**The band gap, electron affinity and ionisation energy of films that contain boron, as calculated**

All values in the table come from r2SCAN calculations in VASP, and they cover the band gap, electron affinity and ionisation energy of 11 films that contain boron. All structures had been relaxed beforehand with PBE.

```
crystal	crystal structure	film	band gap (eV)	electron affinity (eV)	ionisation energy (eV)
Al2GaB3P3N3(10-10)	P31m	4.8 Å	1.77	3.819	5.59
LaBO3(010)	P2_1/m	7.7 Å	4.18	2.324	6.50
AlB2P3(11-20)	P3m1	6.8 Å	0.96	4.644	5.60
AlGa2B2P5(11-20)	R3m	7.2 Å	1.18	4.356	5.54
RbBH4(001)	F-43m	17.4 Å	6.36	0.494	6.86
Sc3Al2BN6(11-20)	–	9 Å, B at the surface	1.11	2.666	3.78
KBH4(110)	F-43m	11.9 Å	6.04	0.708	6.75
Cs3Na6B3Se2O7(100)	–	9 Å, Se at the surface	2.17	1.350	3.52
B2SbP(11-20)	P3m1	3.5 Å	0.99	4.352	5.34
BP(10-10)	wurtzite	16.6 Å	0.65	4.424	5.07
BN(10-10)	wurtzite	8.8 Å	4.28	2.279	6.56
```

In terms of ionisation energy, the range runs from 3.52 eV for Cs3Na6B3Se2O7(100) up to 6.86 eV for RbBH4(001). Broadly speaking, a crystal with a higher ionisation energy also has a larger band gap, but the pattern is not strict. Against this, AlB2P3(11-20) has a higher ionisation energy than Cs3Na6B3Se2O7(100) (5.60 eV against 3.52 eV), while its band gap is smaller: 0.96 eV against 2.17 eV.